# Table of calculated elastic constant C44 and formation energy for crystals that contain sulfur

The following table summarizes the elastic constant C44 and formation energy calculated for 12 crystals that contain sulfur, where every calculation used PET-OMAD-S in UPET 0.3.1.

| crystal | structure | C44 (GPa) | formation energy (eV/atom) |
|---|---|---|---|
| BaPb3Se2S2 | R-3m | 40.3 | -0.892 |
| Mg3Cd4Se5S2 | R3m | 12.1 | -0.873 |
| Li6InAuS4 | R-3 | 3.7 | -0.863 |
| Nb2BiPS4 | P-3m1 | 12.5 | -0.764 |
| Zn4TeSeS2 | R3m | 24.9 | -0.637 |
| Zn6Te2SeS3 | P31m | 21.9 | -0.603 |
| Zn3Hg2SeS4 | R3m | 20.9 | -0.522 |
| Cd8Te3Se4S | R3m | 11.5 | -0.482 |
| SiSn3S8 | R-3m | 30.4 | -0.467 |
| Zn3Hg3TeSe2S3 | P31m | 16.1 | -0.408 |
| In2CuAsS2 | I-4m2 | 30.0 | -0.380 |
| Hg5SeS4 | I-4m2 | 21.2 | -0.189 |

The formation energy is highest for Hg5SeS4 (-0.189 eV/atom) and lowest for BaPb3Se2S2 (-0.892 eV/atom). The data do not reveal a clear dependence of the elastic constant C44 on the formation energy. A mean formation energy of -0.373 eV/atom is found for the 3 crystals that contain mercury, against -0.662 eV/atom for the remaining crystals.